Computed bulk modulus and Debye temperature of crystals that contain bismuth

UPET calculations with PET-OMAD-S give the bulk modulus and Debye temperature of the 15 crystals that contain bismuth listed here.

```
crystal	structure	bulk modulus (GPa)	elastic Debye temperature (K)
TaAl2BiO8	P2	185	515
Al4BiP3	Amm2	67	341
NiBiO3	R3c	140	340
TaNb3Bi2P2	Pmm2	148	310
Al4BiSb2As	I-42m	51	261
Cu4Bi3SbS8	Pm	58	237
InBiS3	R3c	60	199
AlIn2Bi2P	I-4m2	44	187
BaMg2Bi2	P-3m1	32	187
Mg2Ag2BiSb	P-4m2	59	170
TlBiSe2	R-3m	39	165
AgBiTe2	R-3m	50	161
LiIn2BiSe2	I-4m2	32	142
K2Bi4S7	C2/c	20	138
AlGaBi2	P4/mmm	49	127
```

Where the Debye temperature is higher, the bulk modulus is usually higher too. An exception is BaMg2Bi2: its Debye temperature is higher than that of AgBiTe2 (187 K against 161 K), yet its bulk modulus is lower (32 GPa against 50 GPa). Despite similar Debye temperatures, 341 K and 340 K, the bulk modulus of Al4BiP3 (67 GPa) differs clearly from that of NiBiO3 (140 GPa).

Calculations of this kind cannot confirm that every crystal here can be made. Some exist only on paper.